The table below lists the change in volume per atom, maximum gap near the Fermi level and distance to the site's neighbours of 11 point defects in crystals that contain silicon, calculated with LDA in VASP.

| crystal | crystal structure | defect | change in volume (%) | max. gap near the Fermi level (eV) | mean distance to neighbours (Å) |
|---|---|---|---|---|---|
| Y2Ni2SiTe | R3m | Hf-doped, cell of 24 atoms | −1.34 | 0.3 | 2.7968 |
| SiGe | P3m1 | Sn-doped, cell of 36 atoms | 1.38 | 0.2 | 2.5294 |
| Si | diamond | Ru-doped, cell of 54 atoms | −0.28 | 0.3 | 2.2971 |
| SiC | R3m | 12.5% O | 1.84 | 0.5 | 2.1117 |
| Si2GeN4 | R3m | In-doped, cell of 28 atoms | 4.64 | 1.6 | 2.0979 |
| ZnSiO3 | R-3 | 25% Sn | 6.62 | 3.2 | 2.0179 |
| TiSiO4 | Cmmm | Ta-doped, cell of 24 atoms | 1.91 | 1.1 | 1.9636 |
| Mg2SiGeO6 | R3 | Ga-doped, cell of 40 atoms | 1.89 | 4.6 | 1.9579 |
| Si3N4 | I-43d | O-doped, cell of 28 atoms | 0.70 | 3.7 | 1.8110 |
| SiO2 | P4_12_12 | Ge-doped, cell of 24 atoms | −0.89 | 5.1 | 1.7280 |
| Na2SiO3 | Cmc2_1 | N-doped, cell of 36 atoms | 0.88 | 3.2 | 1.7086 |

The change in volume per atom ranges from −1.34 % for Hf-doped Y2Ni2SiTe to 6.62 % for ZnSiO3 with 25% Sn. No clear trend connects the maximum gap near the Fermi level with the change in volume per atom for these crystals.